Maximum shift of a host atom and outward shift of the neighbours of silicon vacancies

Below, 14 silicon vacancies are listed together with their maximum shift of a host atom and outward shift of the neighbours. All values were computed in MACE with MACE-MPA-0.

| crystal | crystal structure | defect | max. shift of a host atom (Å) | mean outward shift of neighbours (Å) |
|---|---|---|---|---|
| Si3Ge3SnC | Cm | Si vacancy (site 3 of 3), cell of 31 atoms | 0.5 | 0.450 |
| SiSn3C4 | P-43m | Si vacancy, cell of 31 atoms | 0.4 | 0.378 |
| SnSiO4 | P-42_1m | Si vacancy, cell of 23 atoms | 0.2 | 0.122 |
| Si9Ge3N16 | P1 | Si vacancy (site 7 of 9), cell of 27 atoms | 0.3 | 0.094 |
| Pt2SiGe | P2_1/m | Si vacancy, cell of 31 atoms | 0.1 | 0.016 |
| PtSi | Pnma | Si vacancy, cell of 31 atoms | 0.1 | 0.004 |
| Si4GeSnC4 | R3m | Si vacancy (site 3 of 4), cell of 29 atoms | 2.9 | -0.005 |
| Ni2Pt2Si3Ge | Pm | Si vacancy (next to 2 Ni, 4 Pt and 2 Si), cell of 31 atoms | 0.1 | -0.012 |
| FeSi | P2_13 | Si vacancy, cell of 31 atoms | 0.1 | -0.032 |
| Mn2RuSi | F-43m | Si vacancy, cell of 31 atoms | 0.1 | -0.044 |
| TiSi3C4 | Pmm2 | Si vacancy (site 2 of 2), cell of 31 atoms | 0.8 | -0.149 |
| Si3Ge | R-3m | Si vacancy (next to 3 Ge and 1 Si), cell of 31 atoms | 0.3 | -0.255 |
| Si | Cmcm | Si vacancy (site 2 of 3), cell of 35 atoms | 0.4 | -0.277 |
| SiGe3 | P-4m2 | Si vacancy, cell of 31 atoms | 0.3 | -0.287 |

Maximum shift of a host atom and outward shift of the neighbours do not appear to be related in any clear way here. Among the entries, 4 crystals contain tin. Their mean outward shift of the neighbours is 0.236 Å, against -0.094 Å for the rest of the table.